## Crystals that contain hafnium: density, mean nearest-neighbour distance and formation energy

This table holds calculated density, mean nearest-neighbour distance and formation energy for 9 crystals that contain hafnium. The method is r2SCAN, and the program is GPAW. Mean atomic mass comes from the formula, not from the calculations.

| crystal | density (g/cm³) | mean nearest-neighbour distance (Å) | mean atomic mass (u) | formation energy (eV/atom) |
|---|---|---|---|---|
| HfWN2 (P-3m1) | 14.89 | 2.2187 | 97.6 | -0.84 |
| Hf2TaC3 (Immm) | 13.24 | 2.2718 | 95.7 | -1.04 |
| HfTi2W3N6 (P3m1) | 12.33 | 2.1707 | 75.8 | -0.92 |
| Hf3Ga2Cu4 (P-62m) | 10.96 | 2.5324 | 103.2 | -0.36 |
| HfTiPb2O6 (Imm2) | 9.13 | 2.0353 | 73.7 | -2.63 |
| Hf3Al3C5 (P6_3/mmc) | 8.57 | 2.1284 | 61.5 | -0.76 |
| HfTiTa2Si8 (Pm) | 7.46 | 2.5193 | 67.7 | -0.40 |
| HfTiO4 (Pmmm) | 6.94 | 2.0041 | 48.4 | -3.47 |
| Zr2HfTiS8 (C2/m) | 4.07 | 2.4954 | 55.4 | -1.74 |

- As formation energy rises, mean nearest-neighbour distance mostly rises too.
- Hf3Al3C5 and Zr2HfTiS8 break the pattern. The formation energy of Hf3Al3C5 is higher (-0.76 eV/atom against -1.74 eV/atom), but its mean nearest-neighbour distance is smaller (2.1284 Å against 2.4954 Å).
- Of all entries, Hf3Ga2Cu4 has the largest mean nearest-neighbour distance (2.5324 Å) and HfTiO4 the smallest (2.0041 Å).